The table below lists density of states near the Fermi level and maximum shift of a host atom for 10 oxygen interstitials, all calculated at the PBE level with the unnamed plane-wave code.

| crystal | crystal structure | defect | DOS within 0.4 eV of the Fermi level (states/eV per atom) | max. shift of a host atom (Å) |
|---|---|---|---|---|
| W2B | I4/mcm | O interstitial, −2% biaxial strain in the (001) plane, cell of 25 atoms | 0.5 | 0.14 |
| Fe | I4/mmm | O interstitial, cell of 33 atoms | 1.3 | 0.15 |
| Ti2N | P4_2/mnm | O interstitial, cell of 25 atoms | 0.5 | 0.21 |
| Re7B3 | P6_3mc | O interstitial, cell of 41 atoms | 0.5 | 0.31 |
| Co2NiSi6 | I4/mmm | O interstitial, cell of 37 atoms | 0.2 | 0.32 |
| MoN | P6_3mc | O interstitial, cell of 33 atoms | 0.4 | 0.34 |
| Y2ZnPt | P4/mmm | O interstitial, cell of 33 atoms | 0.6 | 0.36 |
| Co8Si3Ge | Pm | O interstitial, cell of 25 atoms | 0.9 | 0.52 |
| CuO | P4_2/mmc | O interstitial, cell of 33 atoms | 0.5 | 0.69 |
| TiVO4 | Pc | O interstitial, cell of 37 atoms | 0.3 | 0.87 |

As far as this table goes, knowing the density of states near the Fermi level says little about the maximum shift of a host atom. The largest maximum shift of a host atom in the table belongs to the O interstitial in TiVO4, at 0.87 Å, and the smallest to the O interstitial in W2B, at 0.14 Å.